The table below gives the density of states near the Fermi level, substitution energy and distance to the site's neighbours of 8 point defects in crystals that contain carbon. I calculated all values with r2SCAN in the unnamed plane-wave code.

\begin{tabular}{lrrrrr}
\hline
crystal & crystal structure & defect & DOS within 0.4 eV of the Fermi level (states/eV per atom) & substitution energy (eV) & mean distance to neighbours (Å) \\
\hline
Si2Ge2SnC & Cm & N-doped, cell of 36 atoms & 0.118 & -1.14 & 1.8934 \\
VGaC2 & P3m1 & Ge-doped, cell of 32 atoms & 0.342 & -0.35 & 1.9865 \\
Zr3CN & R3c & S-doped, cell of 30 atoms & 0.542 & -1.31 & 2.4771 \\
Ti2CN & Pmmn & O-doped, cell of 32 atoms & 0.293 & -1.98 & 2.2129 \\
Ti3C2F & P-4m2 & N-doped, cell of 24 atoms & 0.642 & -2.01 & 2.1793 \\
YTaC2 & R-3m & Zr-doped, cell of 28 atoms & 0.187 & 0.13 & 2.3293 \\
Zr3C2N & P-31m & S-doped, cell of 36 atoms & 0.314 & -1.12 & 2.5222 \\
HfTa2C3 & Immm & B-doped, −1.5\% biaxial strain in the (001) plane, cell of 30 atoms & 0.255 & 0.55 & 2.2454 \\
\hline
\end{tabular}

In this table, the distance to the site's neighbours and the substitution energy show no clear relation to each other.